The values in this table come from PBEsol calculations in the unnamed plane-wave code and cover the substitution energy and maximum gap near the Fermi level of 12 point defects in crystals that contain barium.

```
crystal     crystal structure                      defect  substitution energy (eV)  max. gap near the Fermi level (eV)
BaY2O4                 spinel  Rb-doped, cell of 56 atoms                      4.58                                3.38
Ba3AlAs3                 Cmce   K-doped, cell of 28 atoms                      1.91                                0.74
BaScCuSe3                Cmcm  Br-doped, cell of 36 atoms                      0.58                                0.66
Ba2In2O5                 Ima2  Pb-doped, cell of 36 atoms                      1.94                                0.58
Ba4Ta2O9               P6_3/m  Ti-doped, cell of 30 atoms                      2.24                                3.99
BaSrTi2O6                 R3m  Cl-doped, cell of 30 atoms                      2.97                                1.87
Ba2MgAs2               Cmc2_1  Sr-doped, cell of 30 atoms                     -0.07                                0.83
Ba2LaTaO6                 R-3   S-doped, cell of 30 atoms                      2.69                                2.77
BaTiO3                   P4mm   W-doped, cell of 40 atoms                      3.08                                1.70
BaWO4                  I4_1/a  Rb-doped, cell of 24 atoms                      5.50                                4.64
BaNi2As2O8                R-3  In-doped, cell of 52 atoms                     -0.72                                0.92
Ba2LaNbO6                C2/m   S-doped, cell of 40 atoms                      2.95                                2.85
```

A larger maximum gap near the Fermi level tends to go with a higher substitution energy in this table. Counter to this tendency, the substitution energy of Ti-doped Ba4Ta2O9 (2.24 eV) is lower than that of W-doped BaTiO3 (3.08 eV), even though the maximum gap near the Fermi level of Ti-doped Ba4Ta2O9 is larger (3.99 eV vs 1.70 eV). Among the 9 crystals that contain oxygen, the mean maximum gap near the Fermi level is 2.52 eV, against 0.74 eV for all other entries. The defects are neutral, and their energies refer to atoms exchanged with the pure elements.